We calculated the density, minimum direct gap and effective electron mass of 12 crystals that contain boron with PBEsol in the unnamed plane-wave code. The results are collected in the table.

```
crystal      structure  density (g/cm³)  minimum direct gap (eV)  electron mass (mₑ)
GePbB2O6           R-3              6.0                      4.3                0.57
BAs        zinc blende              5.3                      3.3                0.29
AlInBN3           P3m1              5.1                      1.0                0.26
Cu2B2SeS3           C2              4.7                      1.5                0.44
AlGaBN3           P3m1              4.5                      3.3                0.40
GaBP2             Ima2              3.8                      0.5                0.34
K2InBO4          F-43m              3.5                      2.0                0.39
K2GaBO4          F-43m              3.4                      3.4                0.43
AlBN2             P3m1              3.4                      4.2                0.91
KSi2BO6     P2_12_12_1              2.7                      5.5                0.52
Ca3BPO3       P6_3/mmc              2.7                      2.5                0.31
Al5BP6              Cm              2.4                      1.4                0.33
```

As a tendency, the effective electron mass is larger for the crystals with a larger minimum direct gap. BAs and Cu2B2SeS3 run against this tendency. The minimum direct gap is 3.3 eV for BAs and 1.5 eV for Cu2B2SeS3, but the effective electron mass of BAs, 0.29 mₑ, is smaller than that of Cu2B2SeS3, 0.44 mₑ. Crystals that contain phosphorus, 3 in this table, reach a mean minimum direct gap of 1.5 eV. The remaining crystals have a mean of 3.2 eV.